### On the degree of spin polarisation near the Fermi level, maximum atomic spin moment and lattice parameter a of crystals of space group Pm-3m that contain nitrogen

Calculations with PBEsol in VASP 6.6.1 gave the degree of spin polarisation near the Fermi level, maximum atomic spin moment and lattice parameter a of 14 crystals of space group Pm-3m that contain nitrogen, which are collected in the table below. The mean atomic mass given in the table was not a result of the calculations but followed from the chemical formula.

```
crystal  degree of spin polarisation (%)  mean atomic mass (u)  max. spin moment of an atom (μB)   a (Å)
Nd3InN                                88                   112                              3.12  4.8825
Pr3InN                                88                   110                              1.98  4.8511
Mn3NCl3                                1                    41                              4.18  4.8285
Gd3InN                                32                   120                              6.86  4.8144
Dy3AlN                                95                   106                              4.68  4.7265
Er3AlN                                86                   109                              2.56  4.7198
Zr3CrN4                                9                    48                              2.90  4.4841
TiCr3N4                               51                    32                              2.32  4.1203
Li3IrN                                53                    45                              0.94  3.7913
MnFe3N                                13                    47                              3.51  3.7512
Mn3ZnN                                16                    49                              1.29  3.7306
TiFe3N                                31                    46                              0.51  3.7030
Ni4N                                  45                    50                              0.64  3.6754
Co4N                                  79                    50                              1.90  3.6695
```

No crystal in the table exceeded Nd3InN in lattice parameter a (4.8825 Å), and none fell below Co4N (3.6695 Å). On the whole, where the lattice parameter a was larger, the maximum atomic spin moment was larger too. This tendency did not hold for Pr3InN and MnFe3N. Although Pr3InN had the larger lattice parameter a (4.8511 Å against 3.7512 Å), its maximum atomic spin moment of 1.98 μB was smaller than the 3.51 μB of MnFe3N. The 3 crystals that contain indium had a mean lattice parameter a of 4.8493 Å, compared with 4.1091 Å for the others. For MnFe3N and TiFe3N, the lattice parameter a was close (3.7512 Å and 3.7030 Å), whereas the maximum atomic spin moment was not: 3.51 μB for MnFe3N and 0.51 μB for TiFe3N.